**Cobalt vacancies in crystals that contain cobalt compared by defect formation energy, maximum shift of a host atom and outward shift of the neighbours**

Using SevenNet-l3i5 in SevenNet, defect formation energy, maximum shift of a host atom and outward shift of the neighbours were calculated for 20 cobalt vacancies in crystals that contain cobalt, and the table gives the results.

```
crystal   crystal structure                                                               defect  defect formation energy (eV)  max. shift of a host atom (Å)  mean outward shift of neighbours (Å)
ZrCo2           cubic Laves                                         Co vacancy, cell of 23 atoms                           1.5                          0.037                                 -0.04
AlCo              CsCl type                                         Co vacancy, cell of 31 atoms                           1.0                          0.031                                 -0.03
TiCo6Mo               P-6m2                           Co vacancy (site 1 of 2), cell of 23 atoms                           1.3                          0.282                                 -0.03
ScTiCo4               F-43m                                         Co vacancy, cell of 23 atoms                           1.5                          0.139                                 -0.03
CoGe                  P2_13                                         Co vacancy, cell of 31 atoms                           0.7                          0.119                                 -0.03
Al5Co4Ni               P4/m                                         Co vacancy, cell of 29 atoms                           0.9                          0.074                                 -0.04
Al5Co                  P2/m  Co vacancy, +2% biaxial strain in the (001) plane, cell of 23 atoms                           0.8                          0.283                                  0.07
TiCoSi                P-62m                                         Co vacancy, cell of 26 atoms                           1.8                          0.072                                  0.00
TaNbCo4               F-43m                                         Co vacancy, cell of 23 atoms                           1.6                          0.135                                 -0.11
CaCo2As2             I4/mmm                                         Co vacancy, cell of 24 atoms                           0.3                          0.118                                 -0.12
GaFe2Co3             P4/mmm                 Co vacancy (next to 6 Co and 8 Fe), cell of 23 atoms                           1.3                          0.121                                 -0.03
CoNiSi4                R-3m                                         Co vacancy, cell of 23 atoms                           2.1                          0.103                                 -0.06
FeCoSi4                R-3m                                         Co vacancy, cell of 23 atoms                           1.5                          0.096                                 -0.04
CoAs2                P2_1/c                                         Co vacancy, cell of 35 atoms                           1.9                          0.235                                 -0.07
CoRuSi2                P2_1                                         Co vacancy, cell of 31 atoms                           1.0                          0.076                                  0.00
Co2NiSi6              P-3m1                                         Co vacancy, cell of 35 atoms                           1.9                          0.195                                 -0.08
TaCo6Mo               P-6m2                           Co vacancy (site 2 of 2), cell of 23 atoms                           1.5                          0.148                                 -0.03
ScZrCo4               F-43m                                         Co vacancy, cell of 23 atoms                           1.7                          0.054                                 -0.05
Co3NiSi8              Pm-3m                                         Co vacancy, cell of 23 atoms                           1.9                          0.065                                 -0.06
FeCo3            Cu3Au type                                         Co vacancy, cell of 31 atoms                           1.5                          0.049                                 -0.03
```

Of the crystals in the table, the Co vacancy in Al5Co has the largest maximum shift of a host atom, 0.283 Å, and the Co vacancy in AlCo the smallest maximum shift of a host atom, 0.031 Å. Comparing the defect formation energy with the maximum shift of a host atom row by row gives no clear pattern. For these energies, the defects are neutral and the pure elements serve as the source and sink of atoms.